Table of band gaps for crystals of space group P3m1 that contain sulfur

The table lists the band gaps of 15 crystals of space group P3m1 that contain sulfur, as calculated with rSCAN in VASP. The crystal structures had been relaxed with PBEsol before these calculations. The mean atomic mass is derived from the formula of each crystal rather than calculated.

```
crystal	mean atomic mass (u)	band gap (eV)
Cd3HgTe2S2	107.14	0.0
CuBiS2	84.16	0.0
HgPbTeS	141.86	0.0
ZnHgTeS	106.41	0.0
ZnHgSeS	94.25	0.3
Zn3HgTe2S2	89.51	0.3
Cd2HgSeS2	94.75	0.4
Zn2TeS	72.60	0.8
Cd4Pb2Se3S3	99.76	1.4
Be2Cd4Se3S3	66.73	1.5
Mg2Cd4Se3S3	69.28	1.7
ZnCd2S3	64.40	1.7
Mg4TeS3	40.12	1.9
MgCdSeS	61.94	2.0
Zn2SeS	60.45	2.1
```

In general, the band gap is smaller where the mean atomic mass is higher. This does not hold for every pair. Cd4Pb2Se3S3 has a higher mean atomic mass than CuBiS2 (99.76 u against 84.16 u), but a larger band gap (1.4 eV against 0.0 eV). Among the listed crystals, 6 contain mercury. Their mean band gap is 0.2 eV, against 1.5 eV for the others.

Calculations like these leave open whether all listed crystals can be made, since some of them exist only on paper.